# Crystals of space group C2 and their computed volume per atom and Young's modulus

For 15 crystals of space group C2, we calculated volume per atom and Young's modulus with PET-MAD-S 1.6 as implemented in UPET, and the results are collected below.

| crystal | volume per atom (Å³) | Young's modulus (GPa) |
|---|---|---|
| CaAlInTe2S2 | 31.10 | 31.92 |
| Ga2In4Sb3As3 | 29.45 | 66.99 |
| AlGa2In3Sb4P2 | 28.71 | 70.54 |
| In5As2P3 | 26.76 | 71.69 |
| Ga3In4As7 | 25.92 | 79.70 |
| Zn6Te4SeS | 25.89 | 65.81 |
| Ga4As3F3 | 18.74 | 63.69 |
| Ta3NbGe2Se2 | 17.50 | 241.64 |
| Ga4P3F3 | 16.96 | 73.08 |
| Ge3Sn3N8 | 13.07 | 178.55 |
| Ga3In2N5 | 12.91 | 213.21 |
| TiWBi2O8 | 12.85 | 123.15 |
| Ga4N3F3 | 10.74 | 177.67 |
| Ti2VCN2 | 9.44 | 391.43 |
| In2B3N5 | 9.27 | 265.56 |

Looking at the Young's modulus, Ti2VCN2 sits at the top with 391.43 GPa, while CaAlInTe2S2 is at the bottom with 31.92 GPa. If you compare crystals two at a time, the one with the larger volume per atom mostly has the lower Young's modulus. Look at Ta3NbGe2Se2 and TiWBi2O8 to see that the rule is not strict: Ta3NbGe2Se2 has a larger volume per atom (17.50 Å³ against 12.85 Å³), but a higher Young's modulus (241.64 GPa against 123.15 GPa). In the series Ga4N3F3 177.67 GPa, Ga4P3F3 73.08 GPa, Ga4As3F3 63.69 GPa, only one element changes, moving down its group, and the Young's modulus falls at every step. If we split the table, the 5 crystals that contain nitrogen average 245.28 GPa in Young's modulus, the remaining ones 88.82 GPa. These calculations say nothing about whether every crystal here can actually be made. Some are known only on paper.